### Results for crystals of space group P-6m2: minimum optical phonon frequency, shear modulus, elastic constant C13 and longitudinal speed of sound

Below are calculated minimum optical phonon frequency, shear modulus, elastic constant C13 and longitudinal speed of sound for 15 crystals of space group P-6m2. The values come from PBEsol calculations run in the unnamed plane-wave code.

```
crystal     min. optical phonon at Γ (cm⁻¹)  shear modulus (GPa)  C13 (GPa)  longitudinal speed of sound (km/s)
TaNbRuC                               44.96                 98.6     172.01                                5.80
HfTaCu2                               47.80                 38.3     105.34                                3.89
TaRuWC                                47.91                134.9     199.57                                5.66
BaBi                                  56.69                 13.5      13.88                                2.66
ZrTaAlC                               65.71                109.6     105.20                                6.11
Hf4BiAsP2                             76.09                 76.8     101.90                                4.58
Sr2NiCuAs2                            77.07                 41.3      34.71                                4.65
Ta2W3C5                               80.68                230.7     167.15                                6.66
TaNb4C2N3                             86.99                192.4     131.93                                7.82
RuMoGe                                99.31                102.0      95.51                                6.12
NbMoSiC                              107.82                110.4     200.60                                7.24
TiNi6Si4                             118.77                 80.3     152.44                                6.85
TaW2C3                               127.18                237.7     170.97                                6.71
NbMo3N4                              132.38                235.1     222.73                                8.69
TaV2N3                               178.79                260.4     147.12                                8.45
```

The longitudinal speed of sound follows the minimum optical phonon frequency in most cases: a higher minimum optical phonon frequency, a higher longitudinal speed of sound. Compare BaBi and TaNbRuC: minimum optical phonon frequency 56.69 cm⁻¹ and 44.96 cm⁻¹, longitudinal speed of sound 2.66 km/s and 5.80 km/s. Despite the higher minimum optical phonon frequency, BaBi has the lower longitudinal speed of sound. A further exception: TaW2C3 has the higher minimum optical phonon frequency (127.18 cm⁻¹ against 86.99 cm⁻¹ for TaNb4C2N3), yet its longitudinal speed of sound is lower (6.71 km/s against 7.82 km/s).

Some of the crystals exist only on paper. The calculations do not settle which can be made.